### Crystals that contain iron, computed maximum atomic spin moment, band gap and effective electron mass

Calculations with LDA in CP2K 2026.2 were carried out for 7 crystals that contain iron. The table gives the resulting maximum atomic spin moment, band gap and effective electron mass. The geometries were not relaxed in these calculations but taken from an earlier relaxation with PBE.

```
crystal,structure,max. spin moment of an atom (μB),band gap (eV),electron mass (mₑ)
AlFeBi2O6,R3,4.087,1.0,4.231
FeAsO3,R3m,3.910,1.0,4.348
LaFe2BiO6,R3,3.859,0.9,2.187
GaFeSb2O6,R3,4.066,0.7,2.681
GaFeAs2O6,R3m,4.082,0.7,2.041
AlFe2BiO6,R3,3.882,0.6,1.629
GaFeSbAsO6,R3,4.053,0.5,1.446
```

The largest effective electron mass in the table belongs to FeAsO3, at 4.348 mₑ. The smallest belongs to GaFeSbAsO6, at 1.446 mₑ. In most cases, a crystal with a larger effective electron mass also has a larger band gap. Comparing GaFeSb2O6 with LaFe2BiO6 gives a counterexample. The effective electron mass is larger for GaFeSb2O6 (2.681 mₑ against 2.187 mₑ), while the band gap is smaller (0.7 eV against 0.9 eV). The mean effective electron mass is 2.056 mₑ among the 3 crystals that contain gallium and 3.099 mₑ among those that do not.